### Calculated formation energy, shear modulus and volume per atom of crystals that contain titanium

Using UPET 0.3.1 with PET-OMAD-S, I obtained the formation energy, shear modulus and volume per atom of 8 crystals that contain titanium, listed in the table below.

```
crystal           formation energy (eV/atom)  shear modulus (GPa)  volume per atom (Å³)
ZrTi3N4 (Pm-3m)                       −1.903               147.76                 10.02
TiNbN2 (C2/m)                         −1.576               123.62                  9.93
Hf5TiMo2N4 (C2)                       −1.153                93.49                 13.91
ZrTi2Os3 (P-3m1)                      −0.572               103.69                 15.33
TiVSi4 (Amm2)                         −0.541                90.89                 13.34
TiMoSiGe (P3m1)                       −0.371                66.97                 15.18
Ti2CdSi (I4/mmm)                      −0.316                51.75                 15.88
Ti2W5 (Fmmm)                          −0.022                76.14                 15.69
```

There is a general tendency for the formation energy to be lower when the shear modulus is higher. The tendency does not hold for ZrTi2Os3 and Hf5TiMo2N4. The shear modulus of ZrTi2Os3 is higher (103.69 GPa, against 93.49 GPa for Hf5TiMo2N4). Its formation energy is higher (−0.572 eV/atom, against −1.153 eV/atom). In this set, the shear modulus is highest for ZrTi3N4 and lowest for Ti2CdSi. I find a mean shear modulus of 121.62 GPa for the 3 crystals that contain nitrogen, and 77.89 GPa for the rest.